### Point defects in crystals that contain titanium: defect formation energy and density of states near the Fermi level

The table below holds the defect formation energy and density of states near the Fermi level for 9 point defects in crystals that contain titanium. All values are computed with r2SCAN in VASP 6.6.1.

| crystal | crystal structure | defect | defect formation energy (eV) | DOS within 0.4 eV of the Fermi level (states/eV per atom) |
|---|---|---|---|---|
| HfTi5W2C8 | C2/m | W vacancy, cell of 31 atoms | 4.046 | 0.2 |
| TiNbAl6 | C2/m | Al vacancy (next to 8 Al, 1 Nb and 3 Ti), cell of 23 atoms | 2.914 | 0.4 |
| TiMoSi2C4 | P3m1 | C-on-Si antisite (site 2 of 2), cell of 32 atoms | 4.440 | 0.3 |
| TiIrO4 | Cmmm | O vacancy (next to 2 Ir and 1 Ti), cell of 23 atoms | 3.812 | 0.4 |
| Zr2TiTe6 | – | Te vacancy (next to 2 Ti and 1 Zr), sheet, cell of 26 atoms | 2.058 | 0.5 |
| Zr4HfTiSi4 | P4/m | B interstitial, cell of 31 atoms | -0.796 | 0.6 |
| TiAl4Cu | Cmmm | Al-on-Cu antisite, cell of 24 atoms | 0.797 | 0.5 |
| ZrTi2N3 | I4/mmm | Ti vacancy, cell of 29 atoms | 2.361 | 0.3 |
| HfTi4N5 | R-3m | Hf vacancy, cell of 39 atoms | 2.077 | 0.4 |

As a rule, the defect formation energy is lower where the density of states near the Fermi level is higher, though not in every case. This does not hold for the O vacancy in TiIrO4 and the Ti vacancy in ZrTi2N3: the O vacancy in TiIrO4 has the higher density of states near the Fermi level of the two, 0.4 states/eV per atom against 0.3 states/eV per atom, and still the higher defect formation energy, 3.812 eV against 2.361 eV.

Defect energies in this data set refer to neutral defects, with atoms exchanged with the pure elements.